This table holds calculated bulk modulus, minimum optical phonon frequency, formation energy and Debye temperature for 15 crystals that contain antimony. The method is r2SCAN, the program VASP.

| crystal | bulk modulus (GPa) | min. optical phonon at Γ (cm⁻¹) | formation energy (eV/atom) | elastic Debye temperature (K) |
|---|---|---|---|---|
| Al3SbAsP (Imm2) | 72.31 | 78 | -0.49 | 393.6 |
| RuSb2 (Pnnm) | 126.75 | 93 | -0.29 | 373.9 |
| Ga3SbAs2 (P3m1) | 63.71 | 49 | -0.35 | 311.1 |
| Ga4Sb3P (P-43m) | 61.21 | 63 | -0.25 | 301.6 |
| AlInSbP (R3m) | 60.77 | 55 | -0.35 | 298.8 |
| AlInSbP (P3m1) | 60.98 | 53 | -0.33 | 295.4 |
| Ga2SbAs (P3m1) | 59.45 | 47 | -0.29 | 294.5 |
| Ga3Sb2As (Imm2) | 59.43 | 64 | -0.29 | 289.8 |
| YPtSb (half-Heusler) | 107.91 | 125 | -1.38 | 273.1 |
| In4SbP3 (Amm2) | 59.79 | 42 | -0.29 | 267.9 |
| GaIn2Sb2P (I-4m2) | 54.06 | 46 | -0.24 | 251.8 |
| In3SbAsP (Imm2) | 53.83 | 41 | -0.30 | 241.8 |
| AlIn2Sb3 (P3m1) | 47.94 | 36 | -0.23 | 228.3 |
| GaTlSb2 (P-4m2) | 43.08 | 11 | -0.05 | 189.8 |
| In3AgSb2Te2 (P-4m2) | 43.90 | 28 | -0.30 | 180.1 |

Al3SbAsP has the highest Debye temperature, 393.6 K, and In3AgSb2Te2 the lowest, 180.1 K. The bulk modulus mostly rises with the Debye temperature: a higher Debye temperature tends to mean a higher bulk modulus. One exception is AlInSbP (R3m). Its Debye temperature is higher than that of YPtSb, 298.8 K against 273.1 K, but its bulk modulus is lower, 60.77 GPa against 107.91 GPa. The mean Debye temperature is 252.0 K among the 7 crystals that contain indium and 303.4 K among the rest.